We calculate the formation energy, density and volume per atom of 10 crystals that contain aluminium with r2SCAN, using the unnamed plane-wave code, and collect the results below.

```
crystal               formation energy (eV/atom)  density (g/cm³)  volume per atom (Å³)
AlCu2Ru (P-3m1)                            0.089              8.2                 12.87
AlSb (Cmcm)                                0.003              4.9                 24.96
TaAl2Ni (Heusler)                         −0.045              8.5                 14.38
TaAl5 (P6_322)                            −0.185              5.5                 15.94
Al6Sb5P (Pmm2)                            −0.318              4.0                 27.78
AlNi2Cu (P3m1)                            −0.331              7.6                 11.30
Ti4Al3 (P6_3/m)                           −0.370              4.0                 16.25
Al3In3Sb2AsP3 (Amm2)                      −0.400              4.5                 26.01
Al2In3N5 (R3m)                            −0.579              5.8                 13.45
Ta2AlC (P6_3/mmc)                         −0.621             11.7                 14.27
```

Crystals with a higher density mostly have a smaller volume per atom. One exception is Ta2AlC compared with AlNi2Cu. Its density is higher (11.7 g/cm³ against 7.6 g/cm³), while its volume per atom is larger (14.27 Å³ against 11.30 Å³).

The crystal Ta2AlC is denser than AlNi2Cu even though it has the larger volume per atom. Its atoms are heavier on average, 100.2 u against 52.0 u, and since density is mean atomic mass divided by volume per atom, the heavier atoms account for the difference. Splitting the table, the 3 crystals that contain tantalum give a mean density of 8.6 g/cm³, the remaining ones 5.6 g/cm³.